### Gallium-doped crystals that contain platinum compared by change in volume per atom and substitution energy

For 7 gallium-doped crystals that contain platinum, the following table gives the change in volume per atom and substitution energy as calculated with PET-OMat-S in UPET.

```
crystal   crystal structure                      defect  change in volume (%)  substitution energy (eV)
Cs2PtI6               Fm-3m  Ga-doped, cell of 36 atoms                   0.0                    -0.297
CdPt3            Cu3Au type  Ga-doped, cell of 32 atoms                  -0.9                    -0.918
NaPt3B               P6/mmm  Ga-doped, cell of 30 atoms                   0.2                     0.096
Pt2SiGe              Pmc2_1  Ga-doped, cell of 32 atoms                   0.4                    -0.256
Pt2Ge                 P-62m  Ga-doped, cell of 27 atoms                  -0.2                    -0.459
TiPt3Si4                 Pm  Ga-doped, cell of 32 atoms                   0.6                     0.074
SrPt2           cubic Laves  Ga-doped, cell of 24 atoms                   0.2                     0.124
```

No crystal here goes above the substitution energy of Ga-doped SrPt2, which is 0.124 eV, or below that of Ga-doped CdPt3, which is -0.918 eV. If you sort the crystals by substitution energy, the change in volume per atom generally climbs along with it, if not at every single step. Not every crystal fits, though. Ga-doped SrPt2 has a higher substitution energy than Ga-doped TiPt3Si4 (0.124 eV against 0.074 eV), yet a smaller change in volume per atom (0.2 % against 0.6 %).